**Longitudinal speed of sound and formation energy across crystals of space group Amm2**

For 8 crystals of space group Amm2 we have calculated the longitudinal speed of sound and formation energy with SevenNet-l3i5, using SevenNet, and the results are collected in the following table. The mean atomic mass listed in the table follows from the formula of each crystal and does not depend on the calculations.

```json
[
  {"crystal": "B4SbP3", "mean atomic mass (u)": 32.2, "longitudinal speed of sound (km/s)": 8.75, "formation energy (eV/atom)": -0.183},
  {"crystal": "Al4SbP3", "mean atomic mass (u)": 40.3, "longitudinal speed of sound (km/s)": 6.16, "formation energy (eV/atom)": -0.471},
  {"crystal": "Ga4SbP3", "mean atomic mass (u)": 61.7, "longitudinal speed of sound (km/s)": 4.85, "formation energy (eV/atom)": -0.304},
  {"crystal": "VNi2Pd3Si3", "mean atomic mass (u)": 63.5, "longitudinal speed of sound (km/s)": 5.47, "formation energy (eV/atom)": -0.545},
  {"crystal": "V3Rh5", "mean atomic mass (u)": 83.4, "longitudinal speed of sound (km/s)": 5.26, "formation energy (eV/atom)": -0.385},
  {"crystal": "In4SbP3", "mean atomic mass (u)": 84.2, "longitudinal speed of sound (km/s)": 4.04, "formation energy (eV/atom)": -0.170},
  {"crystal": "GdY5", "mean atomic mass (u)": 100.3, "longitudinal speed of sound (km/s)": 3.38, "formation energy (eV/atom)": 0.002},
  {"crystal": "Cu4Au3PdSn4", "mean atomic mass (u)": 118.9, "longitudinal speed of sound (km/s)": 3.33, "formation energy (eV/atom)": -0.145}
]
```

On the whole, crystals with a higher mean atomic mass tend to have a lower longitudinal speed of sound, although the trend is not without exceptions. VNi2Pd3Si3 is one case that doesn't fit. Its mean atomic mass of 63.5 u is higher than the 61.7 u of Ga4SbP3. Its longitudinal speed of sound of 5.47 km/s is higher than the 4.85 km/s of Ga4SbP3. Among the crystals, 4 contain phosphorus. Their longitudinal speed of sound averages 5.95 km/s, and that of the others averages 4.36 km/s.